# Table of crystals of three elements: density, mean nearest-neighbour distance and net spin moment per atom

Calculated density, mean nearest-neighbour distance and net spin moment per atom are given for 8 crystals of three elements. The calculations were done with r2SCAN in the unnamed plane-wave code.

| crystal | structure | density (g/cm³) | mean nearest-neighbour distance (Å) | net moment per atom (μB) |
|---|---|---|---|---|
| ThCoAu | P6_3/mmc | 12.681 | 2.751 | 0.346 |
| FeCoPd2 | F-43m | 9.969 | 2.607 | 1.418 |
| FeCo3Ge | Cmcm | 8.847 | 2.448 | 1.521 |
| Fe2Co3Ni3 | Pmmm | 8.842 | 2.469 | 1.636 |
| ErVC2 | R-3m | 8.712 | 2.204 | 0.748 |
| Fe4C3O | R-3m | 6.806 | 1.980 | 0.909 |
| SrCuO2 | Cmcm | 5.640 | 2.102 | 0.247 |
| FeAl2O4 | spinel | 4.295 | 1.926 | 0.000 |

A tendency is seen between mean nearest-neighbour distance and density. Where the mean nearest-neighbour distance is larger, the density is mostly higher too. Fe2Co3Ni3 is an exception. Its mean nearest-neighbour distance is larger than that of FeCo3Ge (2.469 Å against 2.448 Å). Yet its density, 8.842 g/cm³, is lower than that of FeCo3Ge, 8.847 g/cm³. The mean nearest-neighbour distance ranges from 1.926 Å for FeAl2O4 to 2.751 Å for ThCoAu.